Density of states near the Fermi level, net spin moment per atom and degree of spin polarisation near the Fermi level of crystals that contain cobalt

The table below lists density of states near the Fermi level, net spin moment per atom and degree of spin polarisation near the Fermi level for 18 crystals that contain cobalt. These are calculated values, obtained with MS2 using VASP. The atomic positions and cell shapes were taken from a prior PBE relaxation.

| crystal | DOS within 0.2 eV of the Fermi level (states/eV per atom) | net moment per atom (μB) | degree of spin polarisation (%) |
|---|---|---|---|
| CoNi2PtB2 (Fmm2) | 0.6 | 0.2 | 8 |
| Nb2Co3Ag (R-3m) | 1.0 | 0.8 | 13 |
| Al2CoCu2 (R3m) | 0.5 | 0.3 | 15 |
| Al5CoAg2 (P-3m1) | 0.4 | 0.1 | 16 |
| LaCoPO (P4/nmm) | 0.3 | 0.1 | 20 |
| CoNiRu2Si4 (Pm) | 0.2 | 0.0 | 26 |
| Co6WMo (P-6m2) | 0.6 | 0.5 | 27 |
| TiCo4W (F-43m) | 0.9 | 1.0 | 31 |
| InCoAu2Sn (P3m1) | 0.5 | 0.4 | 32 |
| AlCo (R-3m) | 0.6 | 0.4 | 36 |
| FeCo (CsCl type) | 0.5 | 2.4 | 39 |
| FeCoNi2B2 (Fmm2) | 0.5 | 0.7 | 40 |
| FeCoNi3Pt3 (P-4m2) | 0.5 | 1.1 | 40 |
| MnCoB2 (Pmn2_1) | 0.4 | 0.5 | 42 |
| CoRh (R-3m) | 1.3 | 1.2 | 44 |
| FeCo3 (Cu3Au type) | 0.6 | 2.0 | 57 |
| FeCo2 (P-3m1) | 0.8 | 2.0 | 60 |
| CoRh (CsCl type) | 0.6 | 1.6 | 67 |

The degree of spin polarisation near the Fermi level and the net spin moment per atom broadly move together here. A higher degree of spin polarisation near the Fermi level usually means a larger net spin moment per atom, though not in every case. An example that does not fit is InCoAu2Sn against Nb2Co3Ag: 32 % against 13 % in degree of spin polarisation near the Fermi level, but 0.4 μB against 0.8 μB in net spin moment per atom, so the net spin moment per atom of InCoAu2Sn is smaller. At the top end of the degree of spin polarisation near the Fermi level column sits CoRh (CsCl type) with 67 %. At the bottom end sits CoNi2PtB2 with 8 %.

Some of these crystals exist only on paper, and calculations like these do not show whether all of them can be made.